For 17 crystals of the CsCl type, the shear modulus, mean nearest-neighbour distance and Poisson's ratio given below were obtained from WC calculations performed with SIESTA 5.4.2.

```json
[
  {"crystal": "FeSi", "shear modulus (GPa)": 123.4, "mean nearest-neighbour distance (Å)": 2.3749, "Poisson's ratio": 0.2890},
  {"crystal": "VMn", "shear modulus (GPa)": 131.1, "mean nearest-neighbour distance (Å)": 2.4640, "Poisson's ratio": 0.2921},
  {"crystal": "LiPd", "shear modulus (GPa)": 32.8, "mean nearest-neighbour distance (Å)": 2.5509, "Poisson's ratio": 0.3251},
  {"crystal": "CuPd", "shear modulus (GPa)": 46.3, "mean nearest-neighbour distance (Å)": 2.5636, "Poisson's ratio": 0.3761},
  {"crystal": "FeRh", "shear modulus (GPa)": 86.6, "mean nearest-neighbour distance (Å)": 2.5791, "Poisson's ratio": 0.3271},
  {"crystal": "WMo", "shear modulus (GPa)": 144.5, "mean nearest-neighbour distance (Å)": 2.7295, "Poisson's ratio": 0.2974},
  {"crystal": "AuPd", "shear modulus (GPa)": 41.9, "mean nearest-neighbour distance (Å)": 2.7457, "Poisson's ratio": 0.3938},
  {"crystal": "ScRu", "shear modulus (GPa)": 59.8, "mean nearest-neighbour distance (Å)": 2.7498, "Poisson's ratio": 0.3341},
  {"crystal": "MnAu", "shear modulus (GPa)": 39.6, "mean nearest-neighbour distance (Å)": 2.7513, "Poisson's ratio": 0.3638},
  {"crystal": "HfRu", "shear modulus (GPa)": 105.5, "mean nearest-neighbour distance (Å)": 2.7830, "Poisson's ratio": 0.2919},
  {"crystal": "TiAg", "shear modulus (GPa)": 34.1, "mean nearest-neighbour distance (Å)": 2.8045, "Poisson's ratio": 0.3814},
  {"crystal": "TaNb", "shear modulus (GPa)": 49.8, "mean nearest-neighbour distance (Å)": 2.8452, "Poisson's ratio": 0.3846},
  {"crystal": "MgZr", "shear modulus (GPa)": 31.7, "mean nearest-neighbour distance (Å)": 3.0235, "Poisson's ratio": 0.3190},
  {"crystal": "LuAg", "shear modulus (GPa)": 38.6, "mean nearest-neighbour distance (Å)": 3.0278, "Poisson's ratio": 0.3202},
  {"crystal": "YAg", "shear modulus (GPa)": 32.5, "mean nearest-neighbour distance (Å)": 3.0945, "Poisson's ratio": 0.3245},
  {"crystal": "CaTl", "shear modulus (GPa)": 19.0, "mean nearest-neighbour distance (Å)": 3.3296, "Poisson's ratio": 0.2732},
  {"crystal": "CsBr", "shear modulus (GPa)": 10.6, "mean nearest-neighbour distance (Å)": 3.6561, "Poisson's ratio": 0.2434}
]
```

Of all entries, CsBr shows the largest mean nearest-neighbour distance, 3.6561 Å, and FeSi the smallest, 2.3749 Å. As a rule, though not without exceptions, crystals whose shear modulus is higher have a smaller mean nearest-neighbour distance. Not all crystals follow this pattern. The shear modulus is higher for HfRu (105.5 GPa) than for LiPd (32.8 GPa), whereas the mean nearest-neighbour distance of HfRu (2.7830 Å) is larger than that of LiPd (2.5509 Å). Comparable values of the shear modulus (32.8 GPa for LiPd, 32.5 GPa for YAg) are accompanied by distinctly different values of the mean nearest-neighbour distance (2.5509 Å and 3.0945 Å).